What follows is a table of 17 crystals of three elements with their band gap, density, mean nearest-neighbour distance and refractive index, each value calculated with PBE+D3(BJ) in VASP.

```
crystal         structure  band gap (eV)  density (g/cm³)  mean nearest-neighbour distance (Å)  long-wavelength refractive index
Hf3SeS5              P3m1            0.4              6.5                               2.5502                             3.138
BiTeF              P6_3mc            1.0              7.4                               2.7055                             3.122
BiSBr                Pnma            1.9              6.6                               2.7689                             2.948
Ag2TeO3              Pma2            1.3              7.3                               2.1058                             2.605
Sn2I3Br              P3m1            1.7              5.0                               3.1260                             2.548
SnPb3I8             P-3m1            2.0              5.9                               3.2121                             2.541
Pb2I3Br              P3m1            2.2              6.0                               3.1780                             2.414
CdHgI4              P-4m2            1.5              5.6                               2.8264                             2.313
SiSeS                Pbcm            2.0              3.0                               2.1929                             2.218
SrHBr              P4/nmm            3.7              4.4                               2.7259                             1.995
SbPO4              P2_1/m            4.0              4.4                               1.6287                             1.959
AlGaO3                R3m            1.9              4.6                               1.8580                             1.949
ZrHfCl8                P2            3.6              3.4                               2.3857                             1.819
AlHO2                Pmmn            5.1              3.1                               1.4307                             1.700
MgB2H8              P-3m1            4.8              0.9                               1.2728                             1.650
RbHO               P2_1/m            3.2              3.4                               1.5771                             1.576
RbCdF3   cubic perovskite            3.2              4.7                               2.4204                             1.548
```

The refractive index follows the density fairly well, in the sense that crystals whose density is higher mostly have a higher refractive index too. An example that does not follow the pattern is RbCdF3, whose density of 4.7 g/cm³ exceeds the 3.0 g/cm³ of SiSeS, while the refractive index of RbCdF3 (1.548) is lower than that of SiSeS (2.218). If you separate out the 4 crystals that contain hydrogen, their mean refractive index is 1.730, against 2.394 for the remaining ones.